All lattice parameter c, formation energy and mean nearest-neighbour distance values in the following table come from rev-vdW-DF2 calculations in Quantum ESPRESSO. The table covers 6 crystals of space group Pm that contain chlorine.

| crystal | c (Å) | formation energy (eV/atom) | mean nearest-neighbour distance (Å) |
|---|---|---|---|
| BaPbC2S2N2Cl2 | 8.5395 | -0.815 | 1.975 |
| Ge3SnAsS2Cl | 10.3026 | -0.306 | 2.501 |
| Ge4AsS2Cl | 10.5162 | -0.296 | 2.452 |
| Ge2Sn2AsS2Cl | 11.0026 | -0.389 | 2.500 |
| Sn4AsS2Cl | 11.1659 | -0.485 | 2.669 |
| GeSn3AsS2Cl | 11.2210 | -0.458 | 2.591 |

No crystal in the table has a mean nearest-neighbour distance above that of Sn4AsS2Cl (2.669 Å) or below that of BaPbC2S2N2Cl2 (1.975 Å). Crystals with a larger mean nearest-neighbour distance mostly have a larger lattice parameter c as well. Among the exceptions I count Ge3SnAsS2Cl and Ge4AsS2Cl. Here the crystal with the larger mean nearest-neighbour distance, Ge3SnAsS2Cl (2.501 Å against 2.452 Å), has the smaller lattice parameter c (10.3026 Å against 10.5162 Å).